Table of density, formation energy and mean nearest-neighbour distance for crystals of space group Pmm2

The following table collects the calculated density, formation energy and mean nearest-neighbour distance of 12 crystals of space group Pmm2. The calculations were carried out in VASP at the PBE level.

| crystal | density (g/cm³) | formation energy (eV/atom) | mean nearest-neighbour distance (Å) |
|---|---|---|---|
| Zr3Ti4VSi8 | 4.8 | -0.4740 | 2.61 |
| Y2InTlSe2O2 | 4.9 | -1.6376 | 2.49 |
| In4SbAsP2 | 5.0 | -0.1755 | 2.65 |
| In8Sb3As5 | 5.4 | -0.1767 | 2.72 |
| HfNbPb2S6 | 5.7 | -0.8173 | 2.47 |
| ZrTi2WSi4 | 6.3 | -0.3567 | 2.58 |
| Al2Cu3Ag3 | 7.9 | -0.0592 | 2.68 |
| TaVP2 | 8.3 | -0.8522 | 2.45 |
| In6Bi5Sb | 8.3 | -0.0084 | 3.13 |
| Ni3CuAg2Sn2 | 9.4 | -0.0169 | 2.64 |
| Co5Rh | 9.5 | 0.0295 | 2.49 |
| Ta5NbHgSn | 14.6 | 0.1103 | 2.72 |

With respect to the density, the extremes are Ta5NbHgSn at 14.6 g/cm³ and Zr3Ti4VSi8 at 4.8 g/cm³. The formation energy and the density tend to rise together across the table. Of In4SbAsP2 and TaVP2, it is In4SbAsP2 that has the higher formation energy (-0.1755 eV/atom, against -0.8522 eV/atom for TaVP2). Its density, however, is lower: 5.0 g/cm³ against 8.3 g/cm³.